We calculated the band gap and effective hole mass of 7 crystals of space group C2 with r2SCAN, using GPAW. The results are listed below. All structures had been relaxed beforehand with PBE.

```
crystal	band gap (eV)	hole mass (mₑ)
In2Cu2Te3S	0.3	0.3
Al2GaIn3As4P2	1.0	0.2
ZnGa4HgS8	2.1	0.5
Ge4Se5S3	2.1	1.7
SnCO4	2.7	4.7
SnSiO4	3.1	2.4
GeCO4	4.5	3.9
```

The band gap and the effective hole mass tend to rise together: a larger band gap usually comes with a larger effective hole mass. Al2GaIn3As4P2 and In2Cu2Te3S go against this tendency. Al2GaIn3As4P2 has the larger band gap (1.0 eV against 0.3 eV), yet its effective hole mass is smaller: 0.2 mₑ against 0.3 mₑ. For the 3 entries that contain oxygen, the mean effective hole mass comes to 3.7 mₑ. The other entries average 0.7 mₑ. The effective hole mass is largest for SnCO4, at 4.7 mₑ, and smallest for Al2GaIn3As4P2, at 0.2 mₑ.